## Density of states near the Fermi level, degree of spin polarisation near the Fermi level and maximum atomic spin moment of crystals of space group P6_3/mmc

To get a feel for how such data can be read, we start from a table of 11 crystals of space group P6_3/mmc. Their density of states near the Fermi level, degree of spin polarisation near the Fermi level and maximum atomic spin moment were calculated with PBE in GPAW. Before these calculations, the crystal structures had already been relaxed with a different method, PBEsol. The values of mean atomic mass are not outcomes of the calculations but follow from the formula of each crystal.

| crystal | DOS within 0.2 eV of the Fermi level (states/eV per atom) | mean atomic mass (u) | degree of spin polarisation (%) | max. spin moment of an atom (μB) |
|---|---|---|---|---|
| GaFe3 | 0.754 | 59.3 | 15.3 | 2.06 |
| LiTlFe2 | 0.825 | 80.8 | 50.1 | 2.40 |
| CeNiAs | 1.877 | 91.2 | 61.0 | 0.54 |
| CuMoN2 | 0.673 | 46.9 | 43.9 | 0.32 |
| MnFeGe | 0.756 | 61.1 | 24.0 | 2.29 |
| LiTlCo2 | 1.044 | 82.3 | 60.0 | 1.42 |
| FeNiGe | 1.030 | 62.4 | 53.0 | 2.07 |
| CrFeGe | 0.809 | 60.2 | 22.9 | 1.95 |
| Fe3Ge | 0.652 | 60.0 | 25.7 | 2.07 |
| Co | 0.881 | 58.9 | 63.8 | 1.67 |
| MnCoGe | 0.749 | 62.2 | 7.6 | 2.38 |

There is a clear trend between the degree of spin polarisation near the Fermi level and the density of states near the Fermi level. On the whole, the crystals with a higher degree of spin polarisation near the Fermi level also show a higher density of states near the Fermi level. The comparison of CuMoN2 with CrFeGe goes against the trend. Although CuMoN2 has the higher degree of spin polarisation near the Fermi level of the two, 43.9 % rather than 22.9 %, its density of states near the Fermi level is lower: 0.673 states/eV per atom against 0.809 states/eV per atom.